Crystals of space group P-6 and their net spin moment per atom outside the frozen 4f shells, lattice parameter c and formation energy

I calculated the net spin moment per atom outside the frozen 4f shells, lattice parameter c and formation energy of 11 crystals of space group P-6 with PBE, running VASP, and set out the values in the table below. The mean atomic mass in the table is not a result of the calculations. It follows directly from the chemical formula.

```
crystal       mean atomic mass (u)  net moment per atom, without frozen 4f (μB)  c (Å)  formation energy (eV/atom)
Sm2Mn12P7                       56                                        0.757   3.62                      -0.681
Nd2Co12P7                       58                                        0.253   3.63                      -0.757
Ho2Co12P7                       60                                        0.236   3.58                      -0.817
Er2Co12P7                       60                                        0.234   3.57                      -0.820
Pr2Fe12P7                       56                                        0.048   3.70                      -0.656
Ho2Fe12P7                       58                                        0.037   3.64                      -0.736
Er2Fe12P7                       58                                        0.036   3.63                      -0.739
Dy2Co3Cu9Si7                    60                                        0.003   3.80                      -0.335
Tb2Ni12As7                      74                                        0.000   3.84                      -0.535
Ho2Ni12P7                       60                                        0.000   3.68                      -0.783
Er2Ni12P7                       60                                        0.000   3.67                      -0.782
```

The 3 crystals that contain nickel have a mean net spin moment per atom outside the frozen 4f shells of 0.000 μB, the others one of 0.201 μB. I find that net spin moment per atom outside the frozen 4f shells and lattice parameter c tend to move in opposite directions: where the net spin moment per atom outside the frozen 4f shells is larger, the lattice parameter c is usually smaller. A counterexample: Sm2Mn12P7 (net spin moment per atom outside the frozen 4f shells 0.757 μB, lattice parameter c 3.62 Å) and Er2Co12P7 (net spin moment per atom outside the frozen 4f shells 0.234 μB, lattice parameter c 3.57 Å). The net spin moment per atom outside the frozen 4f shells of Sm2Mn12P7 is larger, yet its lattice parameter c is larger.